## The lattice parameter a and maximum zone-centre phonon frequency without LO shift of crystals with the Heusler structure

For 13 crystals with the Heusler structure, the table gives the lattice parameter a and maximum zone-centre phonon frequency without LO shift as calculated with MACE-MPA-0 in MACE 0.3.16.

```
crystal   a (Å)  max. phonon at Γ, no LO shift (cm⁻¹)
YTlAu2   7.1095                                109.89
Li2SnPb  7.0389                                248.35
NaLi2Sb  6.8445                                276.22
Ag2AuSn  6.7900                                115.93
CoAu2Sn  6.5629                                121.97
LiGa2Ag  6.4595                                278.78
TiNbRu2  6.2523                                223.85
ScZn2Ni  6.1971                                227.52
Ni2HgGe  6.1470                                148.49
TiNi2Ag  6.0362                                200.42
Ni2AgGe  5.9799                                190.67
GaNi2Ru  5.8629                                185.82
FeNi2Si  5.6786                                257.69
```

In the table, the highest maximum zone-centre phonon frequency without LO shift belongs to LiGa2Ag (278.78 cm⁻¹) and the lowest maximum zone-centre phonon frequency without LO shift to YTlAu2 (109.89 cm⁻¹). No clear relation between maximum zone-centre phonon frequency without LO shift and lattice parameter a emerges from the table. Averaged over the 3 crystals that contain gold, the maximum zone-centre phonon frequency without LO shift is 115.93 cm⁻¹, against 223.78 cm⁻¹ for the rest.